## Table of change in volume per atom, substitution energy and distance to the site's neighbours for mercury-doped crystals

For 14 mercury-doped crystals, the table gives the change in volume per atom, substitution energy and distance to the site's neighbours as calculated with r2SCAN using the unnamed plane-wave code.

| crystal | crystal structure | defect | change in volume (%) | substitution energy (eV) | mean distance to neighbours (Å) |
|---|---|---|---|---|---|
| LaGaO3 | R-3c | Hg-doped, cell of 30 atoms | 4.81 | 6.9 | 2.1983 |
| InN | wurtzite | Hg-doped, cell of 36 atoms | 0.64 | 3.8 | 2.2884 |
| Al2Ga4As5N | Pm | Hg-doped, cell of 24 atoms | 1.52 | 1.9 | 2.5535 |
| Ga2SeS2 | I4_1md | Hg-doped, cell of 30 atoms | 1.84 | 2.6 | 2.5898 |
| GaIn2SbAs2 | P3m1 | Hg-doped, cell of 36 atoms | 0.55 | 0.8 | 2.7334 |
| GaInSb2 | Cm | Hg-doped, cell of 24 atoms | -0.58 | 0.9 | 2.7781 |
| InAgSe2 | I-42d | Hg-doped, cell of 40 atoms | -0.22 | 1.8 | 2.6623 |
| GaInCuAgSe4 | I-4 | Hg-doped, cell of 32 atoms | -0.06 | 1.5 | 2.6650 |
| ScGaO3 | Cm | Hg-doped, cell of 30 atoms | 2.65 | 9.6 | 2.3185 |
| ScTlS2 | P6_3/mmc | Hg-doped, +1% biaxial strain in the (0001) plane, cell of 32 atoms | -0.54 | 6.5 | 2.7024 |
| In2Pt | antifluorite | Hg-doped, cell of 24 atoms | 0.10 | 0.8 | 2.8238 |
| AlAgTe2 | I-42d | Hg-doped, cell of 32 atoms | 0.99 | 1.7 | 2.8142 |
| CdSiAs2 | I-42d | Hg-doped, cell of 40 atoms | 0.05 | 0.6 | 2.6532 |
| Ga5As4P | Cm | Hg-doped, cell of 30 atoms | 1.31 | 1.9 | 2.5852 |

- A higher substitution energy mostly goes with a smaller distance to the site's neighbours.
- Hg-doped AlAgTe2 has a higher substitution energy than Hg-doped CdSiAs2 (1.7 eV against 0.6 eV). Its distance to the site's neighbours, at 2.8142 Å, is nevertheless larger than the 2.6532 Å of Hg-doped CdSiAs2.
- Likewise, Hg-doped ScTlS2 does not follow the tendency relative to Hg-doped Al2Ga4As5N. Its substitution energy is higher (6.5 eV against 1.9 eV), and its distance to the site's neighbours is nevertheless larger (2.7024 Å against 2.5535 Å).
- Hg-doped In2Pt has the largest distance to the site's neighbours in the table (2.8238 Å). The smallest belongs to Hg-doped LaGaO3 (2.1983 Å).